The following table gives calculated values for the substitution energy, change in volume per atom and maximum gap near the Fermi level of 7 point defects in crystals that contain titanium. All values come from PBEsol calculations performed in VASP 6.6.1.

```
crystal    crystal structure                      defect  substitution energy (eV)  change in volume (%)  max. gap near the Fermi level (eV)
Li2TiSiO5             P4/nmm  Zr-doped, cell of 36 atoms                      −0.4                   1.9                                 3.3
HfTi3O8                 Immm  Nb-doped, cell of 36 atoms                       1.4                   1.2                                 2.1
HfTiSi2C4               P3m1  Ga-doped, cell of 32 atoms                       2.0                   1.1                                 0.9
TiSi3O8                 Immm   N-doped, cell of 36 atoms                       4.8                   0.7                                 0.7
Ba2TiSnO6              Fm-3m  Ga-doped, cell of 40 atoms                       1.4                  −1.0                                 3.0
TiRuTe          half-Heusler  As-doped, cell of 24 atoms                       0.4                  −1.2                                 0.7
SrTiO3      cubic perovskite  Ni-doped, cell of 40 atoms                       8.2                  −1.5                                 0.5
```

The maximum gap near the Fermi level ranges from 0.5 eV for Ni-doped SrTiO3 to 3.3 eV for Zr-doped Li2TiSiO5. As a rule, those crystals whose maximum gap near the Fermi level is larger also have a change in volume per atom that is larger. An exception is Ga-doped Ba2TiSnO6 compared with Ga-doped HfTiSi2C4. Its maximum gap near the Fermi level is larger: 3.0 eV versus 0.9 eV. Its change in volume per atom is smaller: −1.0 % versus 1.1 %.

All defects considered are neutral, with energies given for atoms exchanged with the pure elements.